**Density of states near the Fermi level, Fermi velocity and minimum optical phonon frequency across crystals of space group Cmmm**

Below are the density of states near the Fermi level, Fermi velocity and minimum optical phonon frequency of 13 crystals of space group Cmmm, each calculated with PBE using VASP 6.6.1.

| crystal | DOS within 0.2 eV of the Fermi level (states/eV per atom) | mean Fermi velocity (×10⁵ m/s) | min. optical phonon at Γ (cm⁻¹) |
|---|---|---|---|
| MgAg3 | 0.3 | 11.147 | 44 |
| TaGa | 0.4 | 5.507 | 40 |
| In3Sn | 0.5 | 9.682 | 13 |
| HfSi | 0.5 | 5.008 | 88 |
| ZrSi | 0.5 | 4.306 | 106 |
| Ti2AlGa | 0.9 | 3.209 | 123 |
| TaCr | 0.9 | 5.065 | 204 |
| TiMo3 | 0.9 | 4.269 | 107 |
| VW | 0.9 | 4.862 | 210 |
| TiRe | 1.0 | 4.475 | 206 |
| HfMo | 1.1 | 5.298 | 101 |
| TiW | 1.4 | 3.972 | 145 |
| TaV | 1.7 | 3.858 | 124 |

The highest minimum optical phonon frequency in the table belongs to VW, at 210 cm⁻¹, and the lowest to In3Sn, at 13 cm⁻¹. As a rule, the minimum optical phonon frequency is higher where the density of states near the Fermi level is higher, with some exceptions. I note an exception in TaV and VW. The density of states near the Fermi level is 1.7 states/eV per atom for TaV and 0.9 states/eV per atom for VW, and the minimum optical phonon frequency is 124 cm⁻¹ and 210 cm⁻¹, so the minimum optical phonon frequency of TaV is lower. A second exception: HfMo has the higher density of states near the Fermi level (1.1 states/eV per atom against 0.9 states/eV per atom for TaCr), yet its minimum optical phonon frequency is lower (101 cm⁻¹ against 204 cm⁻¹).